**Point defects in crystals that contain potassium: distance to the site's neighbours, change in volume per atom and maximum gap near the Fermi level**

We calculate the distance to the site's neighbours, change in volume per atom and maximum gap near the Fermi level of 7 point defects in crystals that contain potassium with r2SCAN, using the unnamed plane-wave code, and collect the results in the table below.

| crystal | crystal structure | defect | mean distance to neighbours (Å) | change in volume (%) | max. gap near the Fermi level (eV) |
|---|---|---|---|---|---|
| KHF2 | I4/mcm | O-doped, cell of 32 atoms | 1.0576 | 0.806 | 4.811 |
| KPH2O4 | Fdd2 | As-doped, cell of 32 atoms | 1.6959 | 2.036 | 5.561 |
| K3NaSe2O8 | P-3m1 | Te-doped, cell of 42 atoms | 1.8144 | 1.742 | 4.080 |
| K2PtCl4 | P4/mmm | S-doped, cell of 28 atoms | 2.2079 | 0.616 | 1.047 |
| KY2CuS4 | Cmcm | Pd-doped, cell of 32 atoms | 2.4407 | 0.555 | 1.035 |
| Cs3K2AgSb2 | R-3m | Au-doped, cell of 32 atoms | 2.6806 | -0.314 | 1.507 |
| K2NbSbO6 | Pmm2 | Ba-doped, cell of 40 atoms | 2.8233 | 2.982 | 0.968 |

The data show a broad trend in which the maximum gap near the Fermi level is smaller where the distance to the site's neighbours is larger. As-doped KPH2O4 departs from this trend: its distance to the site's neighbours is larger than that of O-doped KHF2 (1.6959 Å against 1.0576 Å), yet its maximum gap near the Fermi level is larger (5.561 eV against 4.811 eV).